## Effective hole mass and mean nearest-neighbour distance of crystals that contain germanium

We report effective hole mass and mean nearest-neighbour distance of 10 crystals that contain germanium, all computed with HSE06 using VASP.

| crystal | structure | hole mass (mₑ) | mean nearest-neighbour distance (Å) |
|---|---|---|---|
| SiGeO4 | P2_1 | 3.5 | 1.652 |
| GeO2 | P4_12_12 | 2.8 | 1.736 |
| GeS2 | P4_12_12 | 0.9 | 2.201 |
| GeSe2 | P3_121 | 0.8 | 2.374 |
| GeS2 | I-42d | 0.7 | 2.222 |
| GePb3Te4 | R3m | 0.5 | 2.989 |
| ZnGeP2 | I-42d | 0.3 | 2.342 |
| Be2GeSnP4 | I-4 | 0.3 | 2.233 |
| ZnGeSbP | I2_12_12_1 | 0.1 | 2.451 |
| Zn2GeSnAs4 | I-4 | 0.1 | 2.472 |

Extremes of mean nearest-neighbour distance: GePb3Te4 at 2.989 Å and SiGeO4 at 1.652 Å. Where the effective hole mass is larger, the mean nearest-neighbour distance is usually smaller. The trend does not hold for GeSe2 and Be2GeSnP4: with a larger effective hole mass (0.8 mₑ against 0.3 mₑ), GeSe2 has a larger mean nearest-neighbour distance (2.374 Å against 2.233 Å). A further exception is GePb3Te4: its effective hole mass is larger than that of ZnGeSbP (0.5 mₑ vs. 0.1 mₑ), yet its mean nearest-neighbour distance is larger (2.989 Å vs. 2.451 Å). Whether every one of these crystals can be made is not shown by these calculations. Some exist only on paper.